## Mean nearest-neighbour distance and work function of films that contain tin

For 15 films that contain tin I have computed the mean nearest-neighbour distance and work function with WC, using SIESTA. The results are collected in the table below.

| crystal | crystal structure | film | mean nearest-neighbour distance (Å) | work function (eV) |
|---|---|---|---|---|
| InSn(010) | – | 10 Å, In at the surface | 3.205 | 3.9 |
| InAuSn2(110) | – | 7 Å, In at the surface | 3.017 | 4.1 |
| AlIn2Sn3(010) | – | 10 Å, Al at the surface | 2.972 | 3.9 |
| GeSnTe2(110) | P4/mmm | 15.3 Å | 2.952 | 4.0 |
| Ag3Sn(100) | – | 7 Å, Ag at the surface | 2.917 | 4.4 |
| AgAu2Sn(100) | – | 7 Å, Au at the surface | 2.905 | 4.6 |
| InCu2Au3Sn6(110) | – | 7 Å, Cu at the surface | 2.819 | 4.3 |
| SnAs(001) | rock salt | 14.3 Å | 2.809 | 4.3 |
| AgPd2Sn(100) | – | 7 Å, Pd at the surface | 2.792 | 4.5 |
| PtSn2(111) | fluorite | 7.4 Å | 2.791 | 4.2 |
| CuAuSn2(10-10) | P-3m1 | 14.7 Å | 2.651 | 4.2 |
| Cu2SnTe3(010) | Imm2 | 19.3 Å | 2.593 | 4.5 |
| Ge3Sn3Se4O8(001) | – | 8 Å, Se at the surface | 2.052 | 5.4 |
| Si3Sn3Se2O10(010) | – | 10 Å, Se at the surface | 1.911 | 5.4 |
| Si3Sn3S2O10(010) | – | 10 Å, S at the surface | 1.904 | 5.5 |

On the whole, crystals with a larger work function have a smaller mean nearest-neighbour distance, although there are exceptions. A counterexample: AgAu2Sn(100) (work function 4.6 eV, mean nearest-neighbour distance 2.905 Å) and CuAuSn2(10-10) (work function 4.2 eV, mean nearest-neighbour distance 2.651 Å). The work function of AgAu2Sn(100) is larger, yet its mean nearest-neighbour distance is larger. The 3 crystals that contain oxygen have a mean work function of 5.4 eV, the others one of 4.2 eV.